The following table contains the surface energy and work function of 18 films that contain iridium. All values are calculated, using PBEsol in Quantum ESPRESSO.

| crystal | crystal structure | film | surface energy (J/m²) | work function (eV) |
|---|---|---|---|---|
| IrO2(110) | rutile | 12.6 Å | 1.70 | 6.0 |
| TiIrO4(100) | Cmmm | 9.6 Å | 1.52 | 5.9 |
| PtIr(010) | Pmmn | 7.7 Å | 2.79 | 5.7 |
| CoIr2(0001) | CdI2 type | 19.1 Å | 2.26 | 5.5 |
| TiIr2WO8(001) | Immm | 9.8 Å | 0.97 | 5.2 |
| CuIr2(101) | I4/mcm | 8.8 Å | 1.72 | 5.2 |
| Ir2Se3(010) | Pbcn | 12.6 Å | 1.26 | 5.1 |
| CoNiIrSi6(100) | I4mm | 7.7 Å | 1.60 | 4.9 |
| RhIr3(010) | C2/m | 4.1 Å | 3.24 | 4.9 |
| CuIr(11-20) | WC type | 6.6 Å | 2.54 | 4.8 |
| Al2CuIr(110) | P4/mmm | 6.3 Å | 1.63 | 4.8 |
| TaIrSi(010) | Pnma | 5.7 Å | 3.14 | 4.8 |
| CoIrGe2(100) | P2_1 | 9.5 Å | 1.76 | 4.7 |
| IrRu(11-20) | R-3m | 8.1 Å | 3.41 | 4.7 |
| Al5Cu3Ir(010) | Imm2 | 19.5 Å | 1.25 | 4.6 |
| LiIr3(100) | Imm2 | 5.3 Å | 2.97 | 4.5 |
| LiBeCuIr(110) | F-43m | 3.9 Å | 1.46 | 3.9 |
| YIr(110) | CsCl type | 4.8 Å | 1.41 | 3.5 |

The highest surface energy in the table belongs to IrRu(11-20), at 3.41 J/m². The lowest belongs to TiIr2WO8(001), at 0.97 J/m². Within this set, the surface energy shows no evident dependence on the work function. Averaged over the 3 crystals that contain oxygen, the surface energy is 1.40 J/m². For the others the average is 2.16 J/m².